The table below collects the volume per atom, lattice parameter c and Fermi velocity of 7 crystals of space group R-3m that contain carbon, all of which were calculated with LAK in VASP 6.6.1.

| crystal | volume per atom (Å³) | c (Å) | mean Fermi velocity (×10⁵ m/s) |
|---|---|---|---|
| TiVC2 | 9.7 | 14.7941 | 4.28 |
| TiWC2 | 10.4 | 15.1825 | 6.09 |
| TiMoC2 | 10.4 | 15.2342 | 5.34 |
| TiTaC2 | 10.9 | 15.3212 | 7.22 |
| TiNbC2 | 11.1 | 15.4098 | 6.43 |
| Nb2SiC | 14.7 | 18.9502 | 4.19 |
| Hf2SiC | 15.7 | 19.7584 | 6.31 |

In this table, the Fermi velocity and the volume per atom do not appear to be related in any clear way. The highest Fermi velocity in the table is found for TiTaC2, namely 7.22 ×10⁵ m/s, and the lowest for Nb2SiC, namely 4.19 ×10⁵ m/s. The series TiVC2 4.28 ×10⁵ m/s, TiNbC2 6.43 ×10⁵ m/s, TiTaC2 7.22 ×10⁵ m/s replaces one element by its heavier counterparts in the same group, and with each replacement the Fermi velocity increases. TiNbC2 and Hf2SiC share almost the same Fermi velocity (6.43 ×10⁵ m/s as against 6.31 ×10⁵ m/s), and yet the volume per atom of TiNbC2, 11.1 Å³, stands clearly apart from the 15.7 Å³ of Hf2SiC.